### The maximum atomic spin moment and density of states near the Fermi level of crystals that contain cobalt from calculation

I calculated the maximum atomic spin moment and density of states near the Fermi level of 9 crystals that contain cobalt with HSE06, using the unnamed plane-wave code, and collect the results in the table below.

\begin{tabular}{lrr}
\hline
crystal & max. spin moment of an atom (μB) & DOS within 0.2 eV of the Fermi level (states/eV per atom) \\
\hline
CoPt3 (Cu3Au type) & 2.50 & 0.57 \\
MnCo2Ge (Heusler) & 3.63 & 0.44 \\
CoNiPd4Sn2 (Pmmm) & 1.92 & 0.26 \\
CoSi (CsCl type) & 1.09 & 0.10 \\
VCo (CsCl type) & 1.85 & 0.23 \\
CoW (R-3m) & 2.00 & 0.58 \\
CrCo2Ge (Heusler) & 2.39 & 0.33 \\
GaFeCo2 (Heusler) & 3.22 & 0.72 \\
Co3Pt (Cu3Au type) & 2.24 & 0.33 \\
\hline
\end{tabular}

The calculated density of states near the Fermi level is lowest for CoSi, with 0.10 states/eV per atom, and highest for GaFeCo2, with 0.72 states/eV per atom. On the whole, the maximum atomic spin moment rises with the density of states near the Fermi level: where the density of states near the Fermi level is higher, the maximum atomic spin moment is mostly larger too. The trend breaks down for CoW relative to MnCo2Ge. Its density of states near the Fermi level is higher, at 0.58 states/eV per atom against 0.44 states/eV per atom, but its maximum atomic spin moment is smaller, at 2.00 μB against 3.63 μB.